### Calculated maximum zone-centre phonon frequency without LO shift, mean nearest-neighbour distance and longitudinal speed of sound of crystals that contain gallium

This brief records the maximum zone-centre phonon frequency without LO shift, mean nearest-neighbour distance and longitudinal speed of sound calculated for 17 crystals that contain gallium. All values came from MACE-MPA-0+D3(BJ) calculations run in MACE.

<table>
<tr><th>crystal</th><th>max. phonon at Γ, no LO shift (cm⁻¹)</th><th>mean nearest-neighbour distance (Å)</th><th>longitudinal speed of sound (km/s)</th></tr>
<tr><td>Ga4CdSb4S (R3m)</td><td>305.30</td><td>2.58</td><td>3.94</td></tr>
<tr><td>GaAlSb2 (Cm)</td><td>305.43</td><td>2.65</td><td>4.34</td></tr>
<tr><td>AlGa2SbAs2 (Imm2)</td><td>335.34</td><td>2.49</td><td>4.62</td></tr>
<tr><td>GaP (zinc blende)</td><td>341.82</td><td>2.36</td><td>5.72</td></tr>
<tr><td>Al4GaAs5 (Imm2)</td><td>348.89</td><td>2.45</td><td>5.78</td></tr>
<tr><td>Ga4SbAs2P (P3m1)</td><td>361.60</td><td>2.45</td><td>4.72</td></tr>
<tr><td>Al2GaInS6 (R3)</td><td>366.39</td><td>2.39</td><td>6.13</td></tr>
<tr><td>Al2Ga4Sb3P3 (Pmm2)</td><td>407.41</td><td>2.45</td><td>5.05</td></tr>
<tr><td>Y3GaO6 (R3)</td><td>596.75</td><td>2.10</td><td>6.43</td></tr>
<tr><td>MgScGaO4 (R3m)</td><td>634.36</td><td>1.98</td><td>7.64</td></tr>
<tr><td>Y2Sc3GaN6 (Cm)</td><td>636.14</td><td>2.21</td><td>7.65</td></tr>
<tr><td>AlGaAu2O4 (R-3m)</td><td>642.25</td><td>2.01</td><td>4.98</td></tr>
<tr><td>AlGa2InO6 (R3)</td><td>662.98</td><td>1.94</td><td>7.15</td></tr>
<tr><td>Sc2AlGaO6 (R3)</td><td>671.34</td><td>1.95</td><td>8.31</td></tr>
<tr><td>Al2GaInO6 (R3)</td><td>692.97</td><td>1.91</td><td>7.74</td></tr>
<tr><td>Ga8GeSnO16 (P-1)</td><td>741.66</td><td>1.88</td><td>6.50</td></tr>
<tr><td>Al4Ga4PN7 (Cm)</td><td>742.04</td><td>1.93</td><td>7.51</td></tr>
</table>

Across the table, the longitudinal speed of sound ranged from 3.94 km/s for Ga4CdSb4S to 8.31 km/s for Sc2AlGaO6. In general, the longitudinal speed of sound was lower where the mean nearest-neighbour distance was larger. Al2GaInS6 and AlGaAu2O4 went against this tendency. Al2GaInS6 had the larger mean nearest-neighbour distance (2.39 Å against 2.01 Å), yet its longitudinal speed of sound (6.13 km/s) was higher than that of AlGaAu2O4 (4.98 km/s). Y2Sc3GaN6 and Ga8GeSnO16 formed a further exception. Y2Sc3GaN6 had the larger mean nearest-neighbour distance (2.21 Å against 1.88 Å), yet its longitudinal speed of sound was higher (7.65 km/s against 6.50 km/s). The mean longitudinal speed of sound was 4.53 km/s for the 5 crystals that contain antimony and 6.79 km/s for all other entries. For MgScGaO4 the mean nearest-neighbour distance was 1.98 Å and the longitudinal speed of sound 7.64 km/s. For AlGaAu2O4 the mean nearest-neighbour distance was close, at 2.01 Å, but the longitudinal speed of sound was 4.98 km/s. Not all of these crystals are necessarily obtainable in practice, and some are purely hypothetical. Calculations of this kind did not settle that question.